# Results for crystals of space group Pmmn: density and density of states near the Fermi level

This table contains 12 crystals of space group Pmmn together with their density and density of states near the Fermi level. None of the values were taken from elsewhere, since I calculated all of them with PBE in VASP 6.6.1.

| crystal | density (g/cm³) | DOS within 0.2 eV of the Fermi level (states/eV per atom) |
|---|---|---|
| ZrTiSi2 | 4.85 | 0.43 |
| ZrTiC2 | 5.85 | 0.16 |
| ZrSiN2 | 6.06 | 0.22 |
| ZrTiGe2 | 6.58 | 0.43 |
| HfTiSi2 | 7.16 | 0.46 |
| ZrTaSi2 | 7.92 | 0.42 |
| Cu3Ge | 8.44 | 0.29 |
| ZrHfGe2 | 8.98 | 0.39 |
| HfVN2 | 10.51 | 0.49 |
| TaNi3 | 11.98 | 0.63 |
| OsB2 | 12.65 | 0.21 |
| Au3Pd | 16.78 | 0.30 |

For these crystals, knowing the density of states near the Fermi level does not tell me much about the density. Of all the crystals in the table, TaNi3 has the highest density of states near the Fermi level (0.63 states/eV per atom) and ZrTiC2 the lowest (0.16 states/eV per atom).